The densities of states near the Fermi level of 15 crystals that contain sulfur were calculated with r2SCAN, using GPAW, and are given in the table. Structures were relaxed beforehand with PBE. The mean atomic mass is fixed by the formula and is not a result of the runs.

```
crystal    structure  DOS within 0.2 eV of the Fermi level (states/eV per atom)  mean atomic mass (u)
Li2CuS2        P-4m2                                                      0.566                    28
V2S5            Cmmm                                                      0.415                    37
V2S5          I4/mmm                                                      0.624                    37
KNiS2           C2/c                                                      0.516                    40
NaCoCuS2        P3m1                                                      0.233                    42
NaGaCuS3        Imm2                                                      0.404                    42
ZnCuS2         P-4m2                                                      0.666                    48
Li2Cu2WS4      I-42m                                                      0.795                    50
FeCu2SnS4      I-42m                                                      0.075                    54
BaCa3S         Pm-3m                                                      0.635                    58
Y4PS3          Pm-3m                                                      0.350                    60
LiBiS3          R-3c                                                      0.924                    62
TaCuS2        P6_3mc                                                      0.026                    77
Cs2BaHfS4      P-3m1                                                      0.682                    89
Cd2TeS        P4/mmm                                                      0.136                    96
```

Sorting by mean atomic mass gives no clear trend in density of states near the Fermi level. The density of states near the Fermi level of LiBiS3, 0.924 states/eV per atom, is the highest in the table. That of TaCuS2, 0.026 states/eV per atom, is the lowest.